# Results for crystals that contain scandium: volume per atom and density

Calculations with PET-MAD-S 1.6 in UPET 0.3.1 gave the volume per atom and density of 6 crystals that contain scandium, which are listed in the table. No calculation was needed for the mean atomic mass, which followed from the formula.

```
crystal	volume per atom (Å³)	mean atomic mass (u)	density (g/cm³)
ScGaO3 (R3c)	10.65	32.54	5.07
LaSc4Al2N7 (I4mm)	11.71	33.62	4.77
ScTaGa2As2 (F222)	17.06	85.87	8.36
ScBAs2 (Cm)	17.51	51.40	4.87
NaScSn (half-Heusler)	25.65	62.22	4.03
Cs2LiScCl6 (R-3m)	27.70	53.04	3.18
```

The density mostly fell as the volume per atom rose across the table. Against this, ScTaGa2As2 had a larger volume per atom than ScGaO3 (17.06 Å³ and 10.65 Å³), while its density was higher (8.36 g/cm³ and 5.07 g/cm³). Despite a larger volume per atom, ScTaGa2As2 exceeded ScGaO3 in density. The heavier average atom of ScTaGa2As2, 85.87 u against 32.54 u, explained this, as density is the mean atomic mass over the volume per atom. Cs2LiScCl6 had the largest volume per atom, at 27.70 Å³, and ScGaO3 the smallest, at 10.65 Å³.